Calculated minimum optical phonon frequency and elastic constant C13 of crystals that contain tungsten

Here we collect calculated values of the minimum optical phonon frequency and elastic constant C13 for 6 crystals that contain tungsten. Every value comes from r2SCAN+D3(BJ) calculations run in the unnamed plane-wave code.

```
crystal            min. optical phonon at Γ (cm⁻¹)  C13 (GPa)
WMoSe2S2 (P-6m2)                             28.21         11
WMoTe2Se2 (P-6m2)                            24.63         12
WSe2 (P6_3/mmc)                              22.49         11
WTeSe (P-6m2)                                22.31         11
W4TeS7 (P3m1)                                16.92         10
LiWO3 (R-3c)                               −130.61        126
```

The highest elastic constant C13 in the table belongs to LiWO3, at 126 GPa, and the lowest to W4TeS7, at 10 GPa. Knowing the minimum optical phonon frequency of a crystal here tells us little about its elastic constant C13.

In the table, a negative frequency stands for an imaginary one. An imaginary frequency means that the structure is not stable in this form.